### Calculated formation energy and minimum direct gap for crystals of four elements

We run PBEsol calculations in VASP on 18 crystals of four elements and collect their formation energy and minimum direct gap in the table below. Unlike the other columns, the mean atomic mass follows from the formula rather than from the calculations.

| crystal | structure | formation energy (eV/atom) | minimum direct gap (eV) | mean atomic mass (u) |
|---|---|---|---|---|
| Ba3HfTi2O9 | P-3m1 | −3.3051 | 2.3 | 55 |
| Ca2ZrTiO6 | P4/mcc | −3.2858 | 2.8 | 32 |
| LiLaTi2O6 | Amm2 | −3.1505 | 2.7 | 34 |
| BaScIO2 | Cmcm | −2.8171 | 2.9 | 68 |
| MgSc2SnO6 | P-6m2 | −2.7349 | 1.3 | 33 |
| La2Y2N3F3 | Pm | −2.5833 | 2.1 | 55 |
| Al3GaCu4O8 | P-3m1 | −1.9624 | 2.3 | 33 |
| NaSr2AuO4 | P4/mmm | −1.8913 | 1.5 | 57 |
| Rb4ZrPtBr12 | P-3m1 | −1.4433 | 1.4 | 88 |
| KNa2AgO2 | I4mm | −1.0225 | 2.3 | 37 |
| RbNa2BiI6 | Fm-3m | −0.9169 | 2.5 | 110 |
| Li2SnPbI6 | P4/mmm | −0.6760 | 0.5 | 110 |
| RbTiCuN2 | P-4m2 | −0.6463 | 1.2 | 45 |
| Pb5TeSeS3 | R3m | −0.5026 | 0.3 | 134 |
| AlGa3As2P2 | P-4m2 | −0.3935 | 1.2 | 56 |
| ZnAgPS4 | I-4 | −0.3868 | 2.4 | 47 |
| Ge2PbTe2Se | P3m1 | −0.2224 | 0.5 | 114 |
| Ge5Te2Se2S | R3m | −0.1734 | 0.4 | 81 |

The table shows a clear tendency. Crystals whose minimum direct gap is larger mostly have a formation energy that is lower. Compare ZnAgPS4 with MgSc2SnO6. With 2.4 eV against 1.3 eV, ZnAgPS4 has the larger minimum direct gap, yet its formation energy of −0.3868 eV/atom comes out higher than the −2.7349 eV/atom we find for MgSc2SnO6. Group the 8 crystals that contain oxygen together, and their mean formation energy comes to −2.5212 eV/atom. The rest come to −0.7944 eV/atom. The formation energy runs from −3.3051 eV/atom for Ba3HfTi2O9 up to −0.1734 eV/atom for Ge5Te2Se2S.